Table of crystals that contain magnesium with volume per atom and band gap

Below are 20 crystals that contain magnesium. Their volume per atom and band gap were calculated with r2SCAN. The program was GPAW 26.7.0. The mean atomic mass is not a result of the calculations. It follows from the formula.

```
crystal       structure  mean atomic mass (u)  volume per atom (Å³)  band gap (eV)
MgGaIn2           I-4m2                    81                22.152            0.0
LiMg2Hg         Heusler                    64                19.189            0.0
MgCN2              R-3m                    16                10.850            4.3
MgPbSeS          P4/mmm                    86                24.137            0.0
MgZn2Se3          P-3m1                    65                19.391            0.3
MgTe2              R-3m                    93                32.906            0.0
Mg5In               R32                    39                22.439            0.0
MgSe2          P6_3/mmc                    61                24.799            0.2
MgAg2Pb        P6_3/mmc                   112                22.427            0.0
MgFe4NiO8           R3m                    31                10.747            0.7
LiMgAg2          P4/mmm                    62                17.067            0.0
Mg5CdO6          P4/mmm                    27                10.165            2.1
Mg2Pt            P6_222                    81                18.811            0.0
MgMn          CsCl type                    40                17.682            0.0
MgZnSi     half-Heusler                    39                18.540            0.0
MgCo6P4           P-6m2                    46                11.207            0.0
CaMg2CdO4            Cm                    33                14.373            2.3
MgGeP2             R-3m                    40                17.752            0.0
MgGe2B2            Pnnm                    38                15.562            0.0
Na2MgSiO4            Pc                    20                12.701            4.5
```

No crystal in the table has a volume per atom above that of MgTe2, which is 32.906 Å³. No crystal has one below that of Mg5CdO6, which is 10.165 Å³. The mean atomic mass and the volume per atom tend to rise together. There may be exceptions. An exception is LiMgAg2. Its mean atomic mass of 62 u is higher than the 39 u of Mg5In. Its volume per atom of 17.067 Å³ is smaller than the 22.439 Å³ of Mg5In.